Mean nearest-neighbour distance and band gap of crystals of space group Pm that contain nitrogen

Values of mean nearest-neighbour distance and band gap for 14 crystals of space group Pm that contain nitrogen are given below. They were calculated with VASP at the r2SCAN level.

```
crystal      mean nearest-neighbour distance (Å)  band gap (eV)
In4PN3                                     2.211          0.000
HfRuN                                      2.091          0.000
ZrHf2CN2                                   2.271          0.000
Zr5Hf3C2N6                                 2.272          0.000
TiNbWN3                                    2.159          0.000
ZrHf5N4                                    2.261          0.000
Al2Ga2PN3                                  1.967          0.332
Al2InP2N                                   2.153          0.512
ScAlIn4N6                                  2.216          1.181
SiGe2Sn3N8                                 1.861          1.457
ScAl2InN4                                  1.942          2.643
Sc3Al3GaBN8                                1.844          2.719
GaAl3N4                                    1.893          4.151
Si2GeN4                                    1.744          4.248
```

In most cases, the crystal with the larger mean nearest-neighbour distance has the smaller band gap. An exception: ScAlIn4N6 has a larger mean nearest-neighbour distance than HfRuN (2.216 Å against 2.091 Å), yet its band gap of 1.181 eV is larger than the 0.000 eV of HfRuN. Averaged over the 4 crystals that contain hafnium, the band gap is 0.000 eV. Over the remaining crystals it is 1.724 eV.